# Computed density, mean nearest-neighbour distance and formation energy of selected crystals of space group P-6m2

The following density, mean nearest-neighbour distance and formation energy of 11 crystals of space group P-6m2 come from calculations I ran in CP2K with rev-vdW-DF2.

```
crystal     density (g/cm³)  mean nearest-neighbour distance (Å)  formation energy (eV/atom)
TaNbN2                 11.6                               2.2213                      -1.449
CaYH2N                  2.3                               2.2492                      -0.378
TiMo3S8                 4.5                               2.4258                      -1.119
CdSnS2                  3.9                               2.5949                      -0.391
NbSbAs2F2               6.1                               2.6179                      -0.754
In2SeS                  5.0                               2.6214                      -0.566
NbGaTe2Se2              6.4                               2.7406                      -0.237
NbInTe2Se2              6.5                               2.8134                      -0.260
BaLiAs                  4.5                               2.9018                      -0.981
BaLiSb                  4.6                               3.0762                      -0.942
BaLiBi                  5.7                               3.1429                      -0.815
```

- The formation energy ranges from -1.449 eV/atom for TaNbN2 to -0.237 eV/atom for NbGaTe2Se2.
- In this set, knowing the formation energy of a crystal tells little about its mean nearest-neighbour distance.
- I find a steady increase in formation energy as one element moves down its group: BaLiAs -0.981 eV/atom, BaLiSb -0.942 eV/atom, BaLiBi -0.815 eV/atom.

Calculations of this kind do not show whether all of these crystals can be made, and some of them exist only on paper.